## Computed minimum optical phonon frequency, lattice parameter a, formation energy and maximum zone-centre phonon frequency without LO shift across crystals of space group R-3m that contain tellurium

This table brings together the minimum optical phonon frequency, lattice parameter a, formation energy and maximum zone-centre phonon frequency without LO shift of 6 crystals of space group R-3m that contain tellurium. The numbers come from calculations with r2SCAN+D3(BJ) in VASP.

| crystal | min. optical phonon at Γ (cm⁻¹) | a (Å) | formation energy (eV/atom) | max. phonon at Γ, no LO shift (cm⁻¹) |
|---|---|---|---|---|
| Bi2Te3 | 38.7 | 4.3943 | -0.269 | 146 |
| Bi2Te2Se | 37.4 | 4.3027 | -0.343 | 156 |
| Sb2Te3 | 48.1 | 4.2790 | -0.135 | 175 |
| In2Te3 | -39.4 | 4.2706 | -0.372 | 155 |
| As2Te2Se | 51.8 | 3.9451 | -0.047 | 226 |
| P2Te2Se | 60.6 | 3.8052 | 0.139 | 331 |

There is a general tendency for a larger lattice parameter a to come with a lower maximum zone-centre phonon frequency without LO shift, with some exceptions. An exception to this trend shows up with Bi2Te2Se and In2Te3. Although Bi2Te2Se has the larger lattice parameter a of the two (4.3027 Å against 4.2706 Å), its maximum zone-centre phonon frequency without LO shift is higher, at 156 cm⁻¹ against 155 cm⁻¹. The mean lattice parameter a is 4.0177 Å among the 3 crystals that contain selenium and 4.3146 Å among the rest. The largest lattice parameter a belongs to Bi2Te3 and the smallest lattice parameter a to P2Te2Se, with 4.3943 Å and 3.8052 Å respectively. In the phonon table, a negative frequency stands for an imaginary one. It means the structure is not stable in this form.